### Mean nearest-neighbour distance, elastic constant C12, Grüneisen parameter and elastic constant C13 across crystals that contain selenium

Here we have 13 crystals that contain selenium, and for each one the table lists the mean nearest-neighbour distance, elastic constant C12, Grüneisen parameter and elastic constant C13, all calculated with PBEsol in VASP.

| crystal | mean nearest-neighbour distance (Å) | C12 (GPa) | Grüneisen parameter at 300 K | C13 (GPa) |
|---|---|---|---|---|
| ZrSnSe4 (I-4) | 2.54 | 7 | 0.48 | 14 |
| HfSnSe4 (I-4) | 2.52 | 6 | 0.49 | 15 |
| MgSe (R3m) | 2.57 | 41 | 0.51 | 35 |
| Zn2HgTeSe2 (P3m1) | 2.50 | 39 | 0.65 | 36 |
| MgZnSe2 (R3m) | 2.47 | 41 | 0.64 | 36 |
| NaNbSe2 (P6_3/mmc) | 2.68 | 40 | 1.33 | 36 |
| Cd3SnSe4 (P4/mmm) | 2.81 | 60 | 2.26 | 38 |
| Cd2SeS (P3m1) | 2.55 | 48 | 0.40 | 41 |
| SnPb2Se3 (P-3m1) | 3.01 | 27 | 2.17 | 42 |
| ZnCd2Se3 (I-4m2) | 2.55 | 32 | 0.58 | 49 |
| GaCuSe2 (I-42d) | 2.40 | 58 | 0.90 | 58 |
| Cu2HgSiSe4 (I-42m) | 2.38 | 60 | 0.88 | 59 |
| HfSe (WC type) | 2.69 | 88 | 1.54 | 112 |

Of all the crystals here, HfSe gives the highest elastic constant C13, 112 GPa, and ZrSnSe4 the lowest elastic constant C13, 14 GPa. Most of the time, the crystal with the higher elastic constant C12 is also the one with the higher elastic constant C13.

One exception is MgSe against SnPb2Se3: MgSe has the higher elastic constant C12 (41 GPa against 27 GPa), yet its elastic constant C13 is lower, 35 GPa against 42 GPa. A further pair goes against the trend. Comparing MgZnSe2 with ZnCd2Se3, the elastic constant C12 is 41 GPa against 32 GPa, so MgZnSe2 has the higher elastic constant C12, while its elastic constant C13 comes out lower: 36 GPa against 49 GPa. Averaging the elastic constant C13 over the 4 crystals that contain tin gives 27 GPa. Over the others it gives 51 GPa.